# Calculated density and volume per atom for crystals that contain arsenic

This table collects 14 crystals that contain arsenic. Their density and volume per atom were calculated with VASP at the PBE level. Mean atomic masses are taken from the formulas and are not part of the calculated output.

| crystal | density (g/cm³) | volume per atom (Å³) | mean atomic mass (u) |
|---|---|---|---|
| CoRhAs (Pnma) | 9.95 | 13.17 | 78.9 |
| K3As5O9 (P31m) | 2.88 | 21.56 | 37.4 |
| ScGa2BAs4 (Pm) | 4.61 | 22.30 | 61.9 |
| Al2GaInAsP3 (Ima2) | 3.70 | 22.80 | 50.8 |
| PdAsBr (P2_12_12_1) | 6.30 | 22.94 | 87.1 |
| Al3Ga2As5 (Imm2) | 4.18 | 23.63 | 59.5 |
| Al5Ga3Sb3As5 (Cm) | 4.33 | 26.00 | 67.7 |
| In4AsP3 (Cm) | 4.79 | 27.20 | 78.4 |
| AlGa6Sb4As3 (R3m) | 5.01 | 27.40 | 82.7 |
| In7As5P2 (R3m) | 5.13 | 28.70 | 88.6 |
| Ca2In2SbAs (P4mm) | 4.68 | 29.96 | 84.4 |
| In3SbAsP (Pm) | 5.16 | 30.71 | 95.4 |
| Rb2PdBiAs (Amm2) | 5.19 | 35.93 | 112.3 |
| BaSr2AsP (P4mm) | 3.32 | 41.82 | 83.7 |

The largest volume per atom in this set belongs to BaSr2AsP (41.82 Å³). The smallest belongs to CoRhAs (13.17 Å³). Looking at mean atomic mass and volume per atom side by side, most crystals with a higher mean atomic mass also show a larger volume per atom. An example that goes the other way: the mean atomic mass of CoRhAs (78.9 u) is higher than that of Al3Ga2As5 (59.5 u), and still CoRhAs has a smaller volume per atom, 13.17 Å³ compared with 23.63 Å³. PdAsBr likewise does not follow the tendency when set against In4AsP3. With 87.1 u, its mean atomic mass is higher than the 78.4 u of In4AsP3, while its volume per atom is smaller, at 22.94 Å³ compared with 27.20 Å³. For CoRhAs and In4AsP3 the mean atomic mass is almost the same (78.9 u versus 78.4 u), yet the volume per atom of CoRhAs is 13.17 Å³ and that of In4AsP3 is 27.20 Å³.